### Calculated electron affinity and band gap for films with (110) faces

Computed values of the electron affinity and band gap are given for 10 films with (110) faces. We used RPBE within GPAW. Structural relaxation preceded these calculations and used PBEsol.

| crystal | crystal structure | film | electron affinity (eV) | band gap (eV) |
|---|---|---|---|---|
| Li2GeO3(110) | Cmc2_1 | 14.3 Å | 2.1 | 3.5 |
| BPC2(110) | P222_1 | 14.3 Å | 4.5 | 0.4 |
| Mg2Si(110) | antifluorite | 8.9 Å | 3.1 | 0.6 |
| CdSe(110) | rock salt | 4.0 Å | 4.0 | 1.0 |
| ZnTe(110) | zinc blende | 12.9 Å | 3.1 | 1.9 |
| PbS(110) | rock salt | 16.7 Å | 3.5 | 0.9 |
| Al2SbP(110) | – | 9 Å, P at the surface | 4.1 | 0.8 |
| AlSb(110) | – | 9 Å, Sb at the surface | 3.9 | 0.7 |
| GaP(110) | zinc blende | 7.7 Å | 3.9 | 1.3 |
| CdO(110) | zinc blende | 10.8 Å | 5.1 | 0.5 |

The electron affinity spans from 2.1 eV for Li2GeO3(110) to 5.1 eV for CdO(110). Crystals with a larger electron affinity tend to have a smaller band gap. The trend is not strict. Compare CdSe(110) with Mg2Si(110). The electron affinity is larger for CdSe(110) (4.0 eV against 3.1 eV). The band gap is larger for CdSe(110) (1.0 eV against 0.6 eV).